Computed minimum direct gaps, crystals that contain lead

Calculated minimum direct gaps for 10 crystals that contain lead are tabulated here. Method: PBE+rVV10L, program: VASP 6.6.1. Relaxation was done separately, with PBEsol, ahead of these calculations. The atomic mass column is taken from the formula and was not calculated. Some of these crystals exist only on paper, and the calculations do not tell which of them can be made.

```
crystal,structure,mean atomic mass (u),minimum direct gap (eV)
PbSe2O5,P2_1/c,56,3.1
PbZrO3,P4mm,69,2.6
ZrAl2PbO6,Imm2,45,3.1
BaTi2PbO6,Fm-3m,54,1.9
ZrSnPb2O6,Amm2,72,2.4
Ti2SnPbO6,P4/mmm,52,1.0
PbZrO3,cubic perovskite,69,2.4
PbS2O5,P2_1/c,44,3.7
PbTe2O5,P2_1/c,68,2.7
PbF2,Pnma,82,4.5
```

Of all entries, PbF2 has the largest minimum direct gap at 4.5 eV, while Ti2SnPbO6 has the smallest at 1.0 eV. This table shows no consistent relation between the minimum direct gap and the mean atomic mass. Replacing one element by the next one down its group lowers the minimum direct gap at every step: PbS2O5 3.7 eV, PbSe2O5 3.1 eV, PbTe2O5 2.7 eV.